I calculated the densities of states near the Fermi level of 12 crystals of two elements with PBEsol in GPAW. The results are in the table. The structures used here were relaxed beforehand with r2SCAN. The mean atomic mass column comes from the formula, not from the calculations.

\begin{tabular}{lrrr}
\hline
crystal & structure & mean atomic mass (u) & DOS within 0.2 eV of the Fermi level (states/eV per atom) \\
\hline
GeSn & P-6m2 & 95.7 & 0.04 \\
K2Au3 & Immm & 133.8 & 0.21 \\
Cu3Bi & Pmmn & 99.9 & 0.36 \\
CoGe & P2\_13 & 65.8 & 0.37 \\
Li2Sn & antifluorite & 44.2 & 0.65 \\
GaSb & rock salt & 95.7 & 0.56 \\
TiC & P6\_3mc & 29.9 & 0.13 \\
GeO2 & fluorite & 34.9 & 0.11 \\
VC & rock salt & 31.5 & 0.57 \\
Si7C & Amm2 & 26.1 & 0.08 \\
Li3Ga2 & R-3m & 32.1 & 0.18 \\
TaGe2 & P6\_222 & 108.7 & 0.37 \\
\hline
\end{tabular}

The density of states near the Fermi level does not follow the mean atomic mass in any clear way in this set.